## Computed band gaps of selected crystals that contain lutetium

This file covers 15 crystals that contain lutetium. Their band gaps are results of calculations with revPBE in GPAW 26.7.0, not measured values. The crystal structures were relaxed beforehand with PBE. Mean atomic masses are included for reference. They follow from the formula of each crystal.

```
crystal            mean atomic mass (u)  band gap (eV)
LaLuO3 (P3m1)                        72           4.18
LaLuTa2S8 (Cm)                       78           0.50
Sr2LuIn (Heusler)                   116           0.00
LuYAl2O6 (I-42m)                     41           3.91
Lu2O3 (P-3m1)                        80           3.96
LaLuAl2O6 (P-3m1)                    46           3.32
LuTiTeO6 (P312)                      50           0.00
LaLu2ScO6 (P3m1)                     63           3.55
LuNbO4 (P2_1)                        55           2.82
LaLuAl2O6 (I-42m)                    46           3.93
LuAlN2 (I4_1/amd)                    57           1.14
Lu2Se2S (P-6m2)                     108           1.07
LuTiSO6 (P312)                       39           0.00
Lu2Si2O7 (C2/m)                      47           4.97
LaLuY2N3F3 (Pm)                      59           1.70
```

- The mean atomic mass does not follow the band gap in any evident way within this set.
- Averaged over the 3 crystals that contain sulfur, the band gap is 0.52 eV, while the remaining crystals average 2.79 eV.
- Lu2O3 and LaLuAl2O6 (I-42m) differ little in the band gap, at 3.96 eV and 3.93 eV, but their mean atomic mass, 80 u and 46 u, is distinctly different.